We ran r2SCAN calculations in the unnamed plane-wave code on 8 crystals that contain carbon and collected their mean nearest-neighbour distance and density in the table below. The mean atomic mass column is taken from the formula, not from any of the runs.

```
crystal    structure  mean atomic mass (u)  mean nearest-neighbour distance (Å)  density (g/cm³)
Ti2Fe4SnC     P4/mmm                    56                               2.4351             8.04
Zr2C           Fd-3m                    65                               2.2950             6.17
Hf3TaC4        Pm-3m                    96                               2.2943            13.14
Hf6TaWC8      I4/mmm                    96                               2.2464            13.28
Hf3W3C5N        P31m                    97                               2.2260            14.09
Ta2CN         P4/mmm                    97                               2.2139            14.83
Ta5V2SiC6        R3m                    79                               2.1942            11.51
Ti7CN6          R-3m                    31                               2.1173             5.34
```

Of all the entries, Ta2CN has the highest density, at 14.83 g/cm³, and Ti7CN6 has the lowest, at 5.34 g/cm³. The density and the mean atomic mass mostly rise together here, with a few crystals out of step. Take Ti2Fe4SnC (density 8.04 g/cm³, mean atomic mass 56 u) and Zr2C (density 6.17 g/cm³, mean atomic mass 65 u). The first has the higher density, but its mean atomic mass is lower, which goes against the trend. The volume per atom of Zr2C is 17.457 Å³, against 11.620 Å³ for Ti2Fe4SnC. That is why Zr2C is the less dense of the two even though its atoms are heavier, as density is mean atomic mass divided by volume per atom. The mean density is 13.19 g/cm³ among the 4 crystals that contain tantalum and 8.41 g/cm³ among the rest.